**Results for crystals that contain tantalum: density of states near the Fermi level and bulk modulus**

For 7 crystals that contain tantalum, the density of states near the Fermi level and bulk modulus were calculated with r2SCAN+rVV10, using the unnamed plane-wave code, and are collected in the table.

| crystal | structure | DOS within 0.2 eV of the Fermi level (states/eV per atom) | bulk modulus (GPa) |
|---|---|---|---|
| TaC | zinc blende | 0.317 | 240.2 |
| TaC | NiAs type | 0.354 | 315.0 |
| TaIr3 | Cu3Au type | 0.303 | 360.6 |
| TaSe2 | CdI2 type | 0.512 | 42.6 |
| TaC | P6_3/mmc | 0.397 | 270.9 |
| TaC | rock salt | 0.296 | 346.2 |
| TaSe2 | P6_3/mmc | 0.766 | 47.8 |

Of the listed crystals, TaSe2 (P6_3/mmc) has the highest density of states near the Fermi level, at 0.766 states/eV per atom, and TaC (rock salt) the lowest, at 0.296 states/eV per atom. In general, the bulk modulus is lower where the density of states near the Fermi level is higher. An exception is seen for TaC (NiAs type) and TaC (zinc blende): TaC (NiAs type) has the higher density of states near the Fermi level of the two (0.354 states/eV per atom against 0.317 states/eV per atom), yet its bulk modulus is higher (315.0 GPa against 240.2 GPa). Among the listed crystals, 4 contain carbon. Their mean density of states near the Fermi level is 0.341 states/eV per atom, compared with 0.527 states/eV per atom for the rest.